I calculated the substitution energy and distance to the site's neighbours of 9 point defects in crystals that contain tungsten with PBE+D3(BJ), using GPAW, and the values are collected in the table below.

```
crystal,crystal structure,defect,substitution energy (eV),mean distance to neighbours (Å)
WS2,P6_3/mmc,"Cl-doped, +3% biaxial strain in the (0001) plane, cell of 24 atoms",1.616,2.5408
WMoSe4,P-6m2,"Nb-doped, −1.2% biaxial strain in the (0001) plane, cell of 24 atoms",-0.337,2.5490
NbWTeS3,P3m1,"P-doped, cell of 24 atoms",1.733,2.4198
TaWSe2S2,P-6m2,"Bi-doped, cell of 24 atoms",4.408,2.7897
NbWSe2S2,P3m1,"Bi-doped, cell of 24 atoms",4.639,2.7299
WTeSe,P-6m2,"Bi-doped, cell of 24 atoms",2.214,2.8410
WMoS4,P-6m2,"Nb-doped, cell of 24 atoms",-0.683,2.4341
NbWTe2Se2,P3m1,"Mo-doped, cell of 24 atoms",-0.515,2.6365
W2Mo2Se5S3,P3m1,"Bi-doped, cell of 36 atoms",5.145,2.7912
```

I see a general trend: a higher substitution energy usually comes with a larger distance to the site's neighbours. One case that goes against this is P-doped NbWTeS3 and Mo-doped NbWTe2Se2: P-doped NbWTeS3 has the higher substitution energy of the two (1.733 eV against -0.515 eV), yet its distance to the site's neighbours of 2.4198 Å is smaller than the 2.6365 Å of Mo-doped NbWTe2Se2. The same happens with Bi-doped NbWSe2S2 and Bi-doped WTeSe. The substitution energy is 4.639 eV for Bi-doped NbWSe2S2 and 2.214 eV for Bi-doped WTeSe, so the substitution energy of Bi-doped NbWSe2S2 is higher, and still the distance to the site's neighbours of Bi-doped NbWSe2S2 (2.7299 Å) is smaller than that of Bi-doped WTeSe (2.8410 Å). Bi-doped WTeSe comes out on top in distance to the site's neighbours at 2.8410 Å, while P-doped NbWTeS3 sits at the bottom with 2.4198 Å. I averaged the distance to the site's neighbours separately: 2.7229 Å for the 6 crystals that contain selenium, and 2.4649 Å for the rest. I treated the defects as neutral and took the pure elements as the source and sink of exchanged atoms.